The table covers 7 phosphorus-doped crystals that contain arsenic. Its columns give the distance to the site's neighbours and gap between filled and empty levels. Every value comes from a calculation with r2SCAN in the unnamed code.

| crystal | crystal structure | defect | mean distance to neighbours (Å) | gap between filled and empty levels (eV) |
|---|---|---|---|---|
| In2SbAs | I-42d | P-doped, cell of 32 atoms | 2.5921 | 0.04 |
| LiAsSe2 | C2/m | P-doped, cell of 32 atoms | 2.3259 | 0.48 |
| InAs | zinc blende | P-doped, cell of 32 atoms | 2.5393 | 0.36 |
| Al2In2Sb3As | Pm | P-doped, cell of 32 atoms | 2.5337 | 0.51 |
| GaIn3As4 | R3m | P-doped, cell of 32 atoms | 2.5163 | 0.09 |
| MgGeAs2 | I-42d | P-doped, cell of 32 atoms | 2.4144 | 0.00 |
| ZnSnAs2 | I-42d | P-doped, cell of 32 atoms | 2.4693 | 0.38 |

In gap between filled and empty levels, P-doped Al2In2Sb3As leads the table with 0.51 eV. P-doped MgGeAs2 comes last with 0.00 eV. The gap between filled and empty levels and the distance to the site's neighbours are not clearly related here.